Comparison of films that contain oxygen by ionisation energy and band gap

Below are 9 films that contain oxygen with their ionisation energy and band gap, each calculated in VASP 6.6.1 using PBEsol.

| crystal | crystal structure | film | ionisation energy (eV) | band gap (eV) |
|---|---|---|---|---|
| Y2Al8O15(0001) | – | 11 Å, Y at the surface | 1.8 | 0.678 |
| SrZnO2(001) | Pnma | 5.6 Å | 5.5 | 2.269 |
| MgSnO3(0001) | R-3 | 4.7 Å | 5.6 | 3.153 |
| Al2SiGeO7(010) | Cm | 3.9 Å | 5.7 | 1.181 |
| ScGaO3(100) | C2/m | 6.3 Å | 6.7 | 3.648 |
| SiO2(001) | rutile | 4.0 Å | 6.9 | 1.993 |
| Mg2P2O7(110) | C2/m | 10.0 Å | 7.4 | 4.942 |
| MgTaNbO6(100) | P-42_1m | 4.7 Å | 8.0 | 3.061 |
| CO2(0001) | P3_221 | 6.1 Å | 9.2 | 5.013 |

The highest ionisation energy belongs to CO2(0001) (9.2 eV), the lowest to Y2Al8O15(0001) (1.8 eV). Sorting by band gap roughly sorts by ionisation energy too: the larger the band gap, the higher the ionisation energy, on the whole.

Exceptions exist, among them MgSnO3(0001) and SiO2(001). The band gap of MgSnO3(0001) is larger (3.153 eV versus 1.993 eV), while its ionisation energy is lower (5.6 eV versus 6.9 eV). SrZnO2(001) and Al2SiGeO7(010) likewise go against the tendency. The band gap of SrZnO2(001) is larger (2.269 eV against 1.181 eV), while its ionisation energy is lower (5.5 eV against 5.7 eV for Al2SiGeO7(010)).